**Results for crystals of four elements: formation energy and mean nearest-neighbour distance**

We calculated the formation energy and mean nearest-neighbour distance of 17 crystals of four elements with PBEsol, using CP2K 2026.2, and collect the values below. No calculation was needed for the mean atomic mass, which follows from the formula.

\begin{tabular}{lrrr}
\hline
crystal & formation energy (eV/atom) & mean atomic mass (u) & mean nearest-neighbour distance (Å) \\
\hline
HfSiCN (Cm) & -0.64 & 58 & 1.97 \\
TaRuCN (P3m1) & -0.27 & 77 & 2.08 \\
TiSiGeO6 (P2) & -2.40 & 27 & 1.69 \\
TlGe2SbN4 (I-4) & 0.38 & 66 & 2.05 \\
KLaZr2O6 (P4/mmm) & -3.26 & 46 & 2.22 \\
Ba3CdSiGe4 (Cm) & -0.46 & 94 & 2.86 \\
Ba2Hf2Te3Se3 (P-6m2) & -1.39 & 125 & 2.94 \\
Ba4SiGe3O12 (P1) & -2.47 & 49 & 1.91 \\
SrZr2PbO6 (Cmmm) & -2.96 & 57 & 2.21 \\
Mg2ZrHfO6 (I4/m) & -2.91 & 41 & 2.10 \\
Ta4Fe4Bi3Sb (P-43m) & 0.13 & 141 & 2.60 \\
AlIn5Sb3As3 (P3m1) & -0.12 & 99 & 2.68 \\
TiVCN (R3m) & -1.22 & 31 & 2.07 \\
Ba2ZrTiS6 (Fm-3m) & -1.78 & 61 & 2.61 \\
Sr2TiSnO6 (P4/mmm) & -2.69 & 44 & 2.13 \\
KLaSn2O6 (P4/mmm) & -2.02 & 51 & 2.21 \\
Al2Ga2PN3 (Pm) & -0.70 & 33 & 1.97 \\
\hline
\end{tabular}

The mean nearest-neighbour distance is largest for Ba2Hf2Te3Se3 at 2.94 Å and smallest for TiSiGeO6 at 1.69 Å. Crystals with a larger mean nearest-neighbour distance mostly have a higher mean atomic mass as well. Compare KLaZr2O6 and TlGe2SbN4: the mean nearest-neighbour distance is 2.22 Å for KLaZr2O6 and 2.05 Å for TlGe2SbN4, while the mean atomic mass is 46 u and 66 u. Against the tendency, the mean atomic mass of KLaZr2O6 is lower. Likewise, Sr2TiSnO6 has a larger mean nearest-neighbour distance than HfSiCN (2.13 Å against 1.97 Å), and still its mean atomic mass is lower: 44 u for Sr2TiSnO6, 58 u for HfSiCN. With mean nearest-neighbour distances of 2.08 Å and 2.07 Å, TaRuCN and TiVCN are close in mean nearest-neighbour distance. Their mean atomic masses differ clearly, at 77 u and 31 u.